### Density and lattice parameter b for a set of crystals of space group P2/m that contain sulfur

This table covers 10 crystals of space group P2/m that contain sulfur. Its columns show the density and lattice parameter b. Each value is the result of a calculation with PET-OMat-S, done in UPET 0.3.1.

```
crystal       density (g/cm³)  b (Å)
MnGaS2I                   4.2  3.607
ScInSeS2                  4.2  3.721
LiNiSe2S2                 4.4  3.723
NiCuSe2S2                 5.4  3.739
NiAgSe2S2                 5.6  3.831
Ge4Te2SeS                 5.6  4.095
CdGeSn4Se3S3              5.5  4.110
Pb3SeS2                   7.5  4.295
Sn4Te2SeS                 5.9  4.379
Pb4Te2SeS                 7.8  4.480
```

The series Ge4Te2SeS 5.6 g/cm³, Sn4Te2SeS 5.9 g/cm³, Pb4Te2SeS 7.8 g/cm³ swaps one element for the next one down its group. The density increases at each step. In most cases, the crystal with the higher density also has the larger lattice parameter b. Not every crystal fits. NiAgSe2S2 has a higher density than CdGeSn4Se3S3, 5.6 g/cm³ against 5.5 g/cm³. Yet its lattice parameter b is smaller, 3.831 Å against 4.110 Å. Split the table in two. The 3 crystals that contain tellurium average 6.4 g/cm³ in density, the rest 5.3 g/cm³.